Below, 10 crystals of space group P6_3/mmc that contain phosphorus are listed together with their formation energy, lattice parameter a and density, which were obtained from MACE-MPA-0 calculations in MACE 0.3.16. The mean atomic mass is included for reference and follows from the formula rather than from the calculations.

| crystal | formation energy (eV/atom) | a (Å) | density (g/cm³) | mean atomic mass (u) |
|---|---|---|---|---|
| Nb2PC | −0.805 | 3.2750 | 6.92 | 57.2 |
| WP2 | −0.373 | 3.2762 | 8.37 | 81.9 |
| Ru2P3 | −0.173 | 3.6152 | 6.70 | 59.0 |
| HfP | −1.272 | 3.6334 | 9.73 | 104.7 |
| ZrP | −1.379 | 3.6674 | 5.45 | 61.1 |
| CrP | −0.116 | 3.9315 | 4.45 | 41.5 |
| BaAl2P2 | −0.658 | 3.9447 | 3.46 | 50.6 |
| SrCuP | −0.829 | 4.0787 | 4.82 | 60.7 |
| Li2AgP | −0.497 | 4.3558 | 4.01 | 38.2 |
| Na3P | −0.347 | 4.9546 | 1.77 | 25.0 |

For Na3P a lattice parameter a of 4.9546 Å was obtained, the largest in the set, and for Nb2PC one of 3.2750 Å, the smallest. Crystals with a larger lattice parameter a tend to have a lower density. An exception is found in HfP and Nb2PC: the lattice parameter a of HfP is larger (3.6334 Å against 3.2750 Å), yet its density is higher (9.73 g/cm³ against 6.92 g/cm³).